The table lists mean nearest-neighbour distance, formation energy and minimum optical phonon frequency for 17 crystals that contain silver. All values were calculated with PBE in GPAW 26.7.0.

| crystal | structure | mean nearest-neighbour distance (Å) | formation energy (eV/atom) | min. optical phonon at Γ (cm⁻¹) |
|---|---|---|---|---|
| Al2CuAgO4 | P-6m2 | 1.944 | -1.9708 | 62.7 |
| LiInAg2 | Heusler | 2.873 | -0.2320 | 84.4 |
| CuAgS | Cmcm | 2.336 | -0.1148 | 40.0 |
| LaAgSO | P3m1 | 2.426 | -1.7401 | 14.5 |
| FeAg3 | Cu3Au type | 2.875 | 0.3639 | 100.1 |
| LiAlAg2 | P4/mmm | 2.750 | -0.1890 | 82.7 |
| LiGa2Ag | Heusler | 2.790 | -0.1789 | 113.1 |
| Ag2Bi | P6/mmm | 2.978 | 0.1423 | 21.2 |
| CeCuAgGe2 | I-4m2 | 2.664 | -0.4156 | 44.3 |
| Y3Ag2 | P4/mbm | 3.088 | -0.2467 | 43.9 |
| Cs2GaAgCl6 | P-3m1 | 2.708 | -1.4109 | 35.2 |
| AgAuPb2 | Heusler | 3.166 | 0.0272 | 49.4 |
| Ag3Ru | Cu3Au type | 2.874 | 0.5592 | 112.3 |
| AgInTe2 | P-4m2 | 2.809 | -0.2857 | 32.6 |
| NbAg3S4 | P-43m | 2.424 | -0.5082 | 45.8 |
| AgTe3 | Im-3m | 3.063 | -0.0237 | 51.5 |
| InAgAu3 | P3m1 | 2.784 | -0.0737 | 48.3 |

For AgAuPb2, the mean nearest-neighbour distance is 3.166 Å. No other crystal in the table reaches this value. At the other end, Al2CuAgO4 has the smallest mean nearest-neighbour distance, 1.944 Å. In this table, a higher formation energy tends to go with a larger mean nearest-neighbour distance. The tendency has exceptions. The tendency does not hold for every pair. For CuAgS, the formation energy is higher than for AgInTe2 (-0.1148 eV/atom and -0.2857 eV/atom), but the mean nearest-neighbour distance is smaller (2.336 Å and 2.809 Å). Another exception is InAgAu3 compared with Y3Ag2. InAgAu3 has the higher formation energy, at -0.0737 eV/atom against -0.2467 eV/atom. Its mean nearest-neighbour distance is nonetheless smaller, at 2.784 Å against 3.088 Å.